**Calculated values of mean nearest-neighbour distance and band gap for crystals that contain scandium**

For 12 crystals that contain scandium, the following table gives the mean nearest-neighbour distance and band gap. These values come from calculations with PBE, carried out in VASP 6.6.1.

| crystal | structure | mean nearest-neighbour distance (Å) | band gap (eV) |
|---|---|---|---|
| ScVSiGe | P2_1 | 2.514 | 0.000 |
| ScAg2 | I4/mmm | 2.931 | 0.000 |
| YSc2Al2P5 | R3m | 2.606 | 0.000 |
| ScZr2Ru3P3 | Amm2 | 2.545 | 0.000 |
| ScNiAu2O4 | P-3m1 | 2.052 | 0.000 |
| BaSrScNbO6 | P4/nmm | 2.169 | 0.705 |
| YScIn2N4 | P-1 | 2.304 | 0.844 |
| ScAuO3 | C2/c | 2.034 | 1.048 |
| Sc2GaInN4 | R3m | 2.065 | 1.218 |
| ScAlCu2O4 | P2/m | 1.897 | 1.953 |
| ScAlInBiO6 | R3 | 2.049 | 3.054 |
| ScHO2 | Pnma | 1.461 | 4.610 |

The two ends of the table in mean nearest-neighbour distance are ScAg2, with 2.931 Å, and ScHO2, with 1.461 Å, the former having the largest mean nearest-neighbour distance and the latter the smallest mean nearest-neighbour distance. If we order the crystals by mean nearest-neighbour distance, we see that those with a larger mean nearest-neighbour distance mostly have a smaller band gap, though not in every case. A counterexample is provided by YScIn2N4, whose mean nearest-neighbour distance of 2.304 Å is larger than the 2.052 Å of ScNiAu2O4, while its band gap (0.844 eV) is nevertheless larger than the 0.000 eV of ScNiAu2O4. ScNiAu2O4 and ScAlInBiO6 have nearly the same mean nearest-neighbour distance, 2.052 Å and 2.049 Å, yet their band gap differs clearly, at 0.000 eV and 3.054 eV respectively. When band gaps are calculated with PBE, they are usually smaller than the measured gaps.